For each of 6 crystals of space group Cmmm the table gives bulk modulus, longitudinal speed of sound and volume per atom from MACE-MPA-0 calculations run in MACE.

| crystal | bulk modulus (GPa) | longitudinal speed of sound (km/s) | volume per atom (Å³) |
|---|---|---|---|
| FeCo5Pt6 | 230.4 | 4.91 | 13.63 |
| Ni2PdPt | 202.0 | 4.86 | 13.29 |
| GaFe5 | 174.0 | 5.89 | 12.16 |
| GdCoNi4 | 149.4 | 5.15 | 13.82 |
| Pt2PbO3 | 90.5 | 3.32 | 16.01 |
| CaZn4Cu | 61.4 | 4.27 | 17.27 |

No crystal in the table exceeds CaZn4Cu in volume per atom (17.27 Å³), and none falls below GaFe5 (12.16 Å³). In this table, a larger volume per atom usually comes with a lower bulk modulus. Not every pair fits. Although the volume per atom of FeCo5Pt6 is larger than that of GaFe5 (13.63 Å³, 12.16 Å³), its bulk modulus, 230.4 GPa, is higher than the 174.0 GPa of GaFe5. For FeCo5Pt6, the volume per atom is 13.63 Å³ and the bulk modulus is 230.4 GPa. For GdCoNi4, they are 13.82 Å³ and 149.4 GPa. The volumes per atom nearly agree, while the bulk moduli do not.